For 8 crystals that contain aluminium, the minimum direct gaps given below were calculated with PBE+D3 using GPAW. Each crystal structure had been relaxed with r2SCAN+D3(BJ) beforehand. The mean atomic mass needs no calculation beyond the formula itself.

| crystal | minimum direct gap (eV) | mean atomic mass (u) |
|---|---|---|
| Al6Te2Se3S (Cm) | 1.3 | 57.17 |
| Al8Te3Se3S2 (Pm) | 1.0 | 56.23 |
| AlB7As8 (Fmm2) | 0.6 | 43.88 |
| AlB7P8 (Fmm2) | 0.7 | 21.90 |
| AlB3N4 (Imm2) | 2.8 | 14.43 |
| AlB3N4 (C2/m) | 3.1 | 14.43 |
| AlB7N8 (Fmm2) | 3.7 | 13.42 |
| AlB7N8 (Cm) | 2.1 | 13.42 |

- The minimum direct gap and the mean atomic mass tend to move in opposite directions: a larger minimum direct gap usually means a lower mean atomic mass.
- For Al6Te2Se3S and AlB7As8, the minimum direct gap is 1.3 eV and 0.6 eV, and the mean atomic mass is 57.17 u and 43.88 u. Here the crystal with the larger minimum direct gap has the higher mean atomic mass, against the tendency.
- Along AlB7N8 (Fmm2) 3.7 eV, AlB7P8 0.7 eV, AlB7As8 0.6 eV, where one element is replaced by the next in its group, the minimum direct gap drops step by step.
- AlB7N8 (Fmm2) has the largest minimum direct gap in the table, 3.7 eV, and AlB7As8 the smallest, 0.6 eV.
- Averaged over the 4 crystals that contain nitrogen, the minimum direct gap is 2.9 eV. For the remaining crystals the mean is 0.9 eV.